## Crystals of three elements: density and mean nearest-neighbour distance

I ran PET-OMat-S calculations in UPET for 6 crystals of three elements, and the table collects the resulting density and mean nearest-neighbour distance. The mean atomic mass is listed for reference. It is fixed by the formula rather than computed.

| crystal | structure | density (g/cm³) | mean atomic mass (u) | mean nearest-neighbour distance (Å) |
|---|---|---|---|---|
| ZrTi3O8 | I-42m | 4.8 | 30 | 1.91 |
| Co4SiGe | Pmc2_1 | 8.4 | 56 | 2.33 |
| Ca2CdGe | Fmmm | 4.3 | 66 | 3.15 |
| ZrHfS4 | P2_1/m | 5.4 | 66 | 2.57 |
| OsSbS | P2_1/c | 10.0 | 115 | 2.44 |
| Co2Pt4Ge3 | Amm2 | 14.1 | 124 | 2.44 |

Co2Pt4Ge3 has the highest density, at 14.1 g/cm³, while Ca2CdGe has the lowest, at 4.3 g/cm³. In most cases, a crystal whose density is higher also has a mean atomic mass that is higher.

An example that does not fit is Co4SiGe against Ca2CdGe: 8.4 g/cm³ against 4.3 g/cm³ in density, but 56 u against 66 u in mean atomic mass, so the mean atomic mass of Co4SiGe is lower. The volume per atom explains why Ca2CdGe is less dense than Co4SiGe despite its heavier atoms. In Ca2CdGe it is 25.8 Å³, in Co4SiGe it is 11.1 Å³, and density is mean atomic mass divided by that volume.